### Crystals of space group R-3m that contain tellurium: maximum zone-centre phonon frequency without LO shift, lattice parameter a and minimum optical phonon frequency

Calculated values of the maximum zone-centre phonon frequency without LO shift, lattice parameter a and minimum optical phonon frequency are reported here for 13 crystals of space group R-3m that contain tellurium. All calculations used LDA as implemented in SIESTA 5.4.2.

| crystal | max. phonon at Γ, no LO shift (cm⁻¹) | a (Å) | min. optical phonon at Γ (cm⁻¹) |
|---|---|---|---|
| TaTe2 | 219.53 | 3.6172 | 112 |
| Ga2TeS | 170.46 | 3.8932 | 90 |
| Sc2Te2Se | 250.50 | 3.8967 | 61 |
| Al2GeTe4 | 285.58 | 3.9083 | 24 |
| AlSiTe | 486.25 | 3.9727 | 44 |
| AuIrTe2 | 231.35 | 3.9753 | 49 |
| Sb2TeSe2 | 195.84 | 4.1139 | 64 |
| Sb2Te2Se | 183.94 | 4.1986 | 55 |
| LiSbTe2 | 226.69 | 4.2758 | 70 |
| Bi2Te2Se | 152.81 | 4.3030 | 43 |
| GeSnTe2 | 148.05 | 4.3072 | -46 |
| CdPbTe2 | 118.77 | 4.3805 | 66 |
| Bi2Te3 | 144.94 | 4.3826 | 47 |

Among the crystals listed, Bi2Te3 has the largest lattice parameter a (4.3826 Å) and TaTe2 the smallest (3.6172 Å). Crystals with a larger lattice parameter a tend to have a lower maximum zone-centre phonon frequency without LO shift.

AlSiTe and TaTe2 run against this tendency. The lattice parameter a of AlSiTe is larger (3.9727 Å against 3.6172 Å), yet its maximum zone-centre phonon frequency without LO shift is higher (486.25 cm⁻¹ against 219.53 cm⁻¹). AlSiTe (lattice parameter a 3.9727 Å, maximum zone-centre phonon frequency without LO shift 486.25 cm⁻¹) and AuIrTe2 (lattice parameter a 3.9753 Å, maximum zone-centre phonon frequency without LO shift 231.35 cm⁻¹) are nearly matched in the first property and distinct in the second.

Negative entries in the phonon frequency table represent imaginary frequencies, and a structure that shows them is not stable in the form given.